Each row gives the maximum gap near the Fermi level and substitution energy of one of 15 point defects in crystals that contain germanium, as calculated with r2SCAN in VASP 6.6.1.

| crystal | crystal structure | defect | max. gap near the Fermi level (eV) | substitution energy (eV) |
|---|---|---|---|---|
| Si3GeO8 | Cmmm | B-doped, cell of 24 atoms | 4.49 | 6.2 |
| GeS2 | Fdd2 | Si-doped, cell of 36 atoms | 2.80 | -1.0 |
| ZnGeO3 | Pnma | Cd-doped, cell of 40 atoms | 2.56 | 1.0 |
| MgGeP2 | Pna2_1 | Al-doped, cell of 32 atoms | 1.69 | -0.2 |
| ZnGeN2 | Pna2_1 | Ag-doped, cell of 32 atoms | 1.57 | 3.8 |
| GeO2 | P4_12_12 | Co-doped, cell of 24 atoms | 1.45 | 3.4 |
| SiGe5N8 | Pm | C-doped, cell of 28 atoms | 1.35 | 2.9 |
| Zn2SiGeAs4 | I-4 | In-doped, cell of 32 atoms | 0.86 | 0.4 |
| Si5Ge7 | C2 | As-doped, cell of 36 atoms | 0.74 | 0.7 |
| Si7Ge | I-42m | Sb-doped, cell of 32 atoms | 0.66 | 1.1 |
| ZnAg2GeSe4 | I-4 | Sn-doped, cell of 40 atoms | 0.61 | -0.3 |
| Zn2GeSnAs4 | I-4 | Pb-doped, cell of 40 atoms | 0.37 | 0.6 |
| SiGe | wurtzite | Bi-doped, cell of 36 atoms | 0.35 | 1.8 |
| Cu2GeTeS2 | Imm2 | P-doped, cell of 30 atoms | 0.29 | 1.0 |
| CdGeAs2 | I-42d | Al-doped, cell of 40 atoms | 0.20 | -0.5 |

The largest maximum gap near the Fermi level in the table belongs to B-doped Si3GeO8 (4.49 eV), the smallest to Al-doped CdGeAs2 (0.20 eV). Maximum gap near the Fermi level does not follow substitution energy in any clear way across these crystals.

Defect energies: neutral defects, with atoms exchanged with the pure elements.